For 12 point defects in crystals that contain aluminium, the distance to the site's neighbours and substitution energy were calculated with PBEsol, using VASP 6.6.1, and the results are collected in the following table.

| crystal | crystal structure | defect | mean distance to neighbours (Å) | substitution energy (eV) |
|---|---|---|---|---|
| LiAl4Cu3O8 | C2 | Zn-doped, cell of 32 atoms | 1.9898 | 4.1 |
| Al2CS | P3m1 | Sn-doped, cell of 36 atoms | 2.1384 | 3.3 |
| AlIn2N3 | P3m1 | Sn-doped, cell of 36 atoms | 2.1835 | 2.8 |
| AlF3 | R-3c | Cl-doped, cell of 32 atoms | 2.1883 | 3.8 |
| Sc4AlN5 | I4/m | Cd-doped, cell of 30 atoms | 2.3346 | 6.4 |
| Al3AsPN | P3m1 | Si-doped, cell of 24 atoms | 2.3596 | 2.3 |
| Al2Ga2As3P | Pm | Fe-doped, cell of 32 atoms | 2.3608 | 2.0 |
| AlIn4Sb4As | R3m | Cd-doped, cell of 30 atoms | 2.7611 | 0.5 |
| InAlSb2 | R3m | Ge-doped, +0.75% biaxial strain in the (0001) plane, cell of 28 atoms | 2.7616 | 1.0 |
| AlGaIn2Sb4 | P-4m2 | Mg-doped, cell of 32 atoms | 2.7672 | 0.1 |
| NbAl3 | I4/mmm | V-doped, cell of 36 atoms | 2.7812 | 0.7 |
| AlAg | R-3m | Au-doped, cell of 32 atoms | 2.8425 | -0.5 |

As the distance to the site's neighbours increases, the substitution energy mostly decreases. Cd-doped Sc4AlN5 and Sn-doped Al2CS form an exception: with distance to the site's neighbours values of 2.3346 Å and 2.1384 Å, the substitution energy of Cd-doped Sc4AlN5 (6.4 eV) is higher than that of Sn-doped Al2CS (3.3 eV). Of the crystals listed, Cd-doped Sc4AlN5 has the highest substitution energy, 6.4 eV, and Au-doped AlAg the lowest, -0.5 eV.